## Calculated ionisation energy, electron affinity and band gap across films that contain gallium

For 15 films that contain gallium, the table gives the ionisation energy, electron affinity and band gap that GPAW yields at the r2SCAN level. The crystal structures stem from an earlier LDA relaxation.

| crystal | crystal structure | film | ionisation energy (eV) | electron affinity (eV) | band gap (eV) |
|---|---|---|---|---|---|
| GaBP2(11-20) | R3m | 7.0 Å | 5.6 | 4.59 | 1.00 |
| Ga3In2N5(110) | – | 8 Å, In at the surface | 4.7 | 4.39 | 0.28 |
| GaAs(110) | Pa-3 | 9.7 Å | 4.9 | 4.25 | 0.65 |
| Ga2O3(100) | – | 12 Å, Ga at the surface | 7.3 | 4.23 | 3.11 |
| Ga3AsP2(100) | I-4m2 | 7.7 Å | 5.4 | 4.10 | 1.31 |
| Ga3InO6(100) | – | 12 Å, In at the surface | 6.8 | 3.96 | 2.89 |
| GaInAsP(11-20) | R3m | 8.1 Å | 5.3 | 3.89 | 1.46 |
| GaN(110) | – | 8 Å, Ga at the surface | 6.0 | 3.85 | 2.11 |
| Ga3AlAs4(010) | Cm | 9.9 Å | 5.5 | 3.83 | 1.64 |
| GaAlAs2(010) | Cm | 11.9 Å | 5.5 | 3.81 | 1.68 |
| GaP(11-20) | wurtzite | 7.6 Å | 5.8 | 3.76 | 2.05 |
| GaCuSe2(110) | I-42d | 7.8 Å | 5.2 | 3.75 | 1.49 |
| Ga3SbAsP(11-20) | P3m1 | 4.0 Å | 5.4 | 3.61 | 1.82 |
| AlGa3O6(100) | – | 12 Å, Al at the surface | 7.0 | 3.51 | 3.51 |
| GaInBiAs(11-20) | P3m1 | 4.3 Å | 5.1 | 3.49 | 1.62 |

The table places AlGa3O6(100) at the top in band gap, with 3.51 eV, and Ga3In2N5(110) at the bottom, with 0.28 eV. Where the ionisation energy is higher, the band gap is usually larger too. GaBP2(11-20) and GaInBiAs(11-20) run against this tendency: GaBP2(11-20) has the higher ionisation energy of the two (5.6 eV against 5.1 eV), yet its band gap, 1.00 eV, is smaller than that of GaInBiAs(11-20), 1.62 eV. The 3 crystals that contain oxygen have a mean band gap of 3.17 eV, the others one of 1.43 eV.